The values in the following table are Poisson's ratio, mean nearest-neighbour distance and elastic constant C12 for 9 crystals of space group P4/mmm, all computed with SevenNet-0 in SevenNet.

| crystal | Poisson's ratio | mean nearest-neighbour distance (Å) | C12 (GPa) |
|---|---|---|---|
| SrEuSe2 | 0.27 | 3.1197 | 37.9 |
| CdGeSe2 | 0.27 | 2.8505 | 50.7 |
| Ba2LiAlO4 | 0.31 | 2.1014 | 60.2 |
| Mn2ZnNi | 0.33 | 2.5507 | 136.7 |
| ZrHfAsC | 0.26 | 2.5372 | 148.8 |
| MnCoNi6 | 0.34 | 2.4891 | 149.5 |
| Al4Ni3Rh | 0.41 | 2.5172 | 156.4 |
| TaAl | 0.41 | 2.8591 | 172.7 |
| Zr3HfN4 | 0.33 | 2.2741 | 241.5 |

The elastic constant C12 is highest for Zr3HfN4, with 241.5 GPa, and lowest for SrEuSe2, with 37.9 GPa. Crystals with a higher elastic constant C12 tend to have a higher Poisson's ratio as well, though not in every case. The tendency does not hold for ZrHfAsC and Ba2LiAlO4. Although ZrHfAsC has the higher elastic constant C12, 148.8 GPa compared with 60.2 GPa, its Poisson's ratio of 0.26 is lower than the 0.31 of Ba2LiAlO4.